This table collects the calculated lattice parameter b and density of 9 crystals of space group Immm that contain germanium. SIESTA serves for all calculations, which use WC.

| crystal | b (Å) | density (g/cm³) |
|---|---|---|
| HfMoGe2 | 4.8574 | 10.3 |
| Ge2SnS3 | 5.5453 | 4.7 |
| Ge2SnSe3 | 5.7802 | 5.8 |
| Ge2SnTe3 | 6.1125 | 6.3 |
| Ti2SiGeO8 | 6.3307 | 4.7 |
| Ti3GeO8 | 6.4453 | 4.6 |
| ZrTiGe2O8 | 6.4868 | 5.3 |
| GeSn3O8 | 6.6824 | 6.5 |
| Hf3GeO8 | 6.7001 | 8.7 |

The highest density belongs to HfMoGe2 (10.3 g/cm³) and the lowest density to Ti3GeO8 (4.6 g/cm³). The entries do not reveal a consistent dependence of the lattice parameter b on the density. In the series Ge2SnS3 4.7 g/cm³, Ge2SnSe3 5.8 g/cm³, Ge2SnTe3 6.3 g/cm³, one element moves down its group of the periodic table, and the density increases with every step.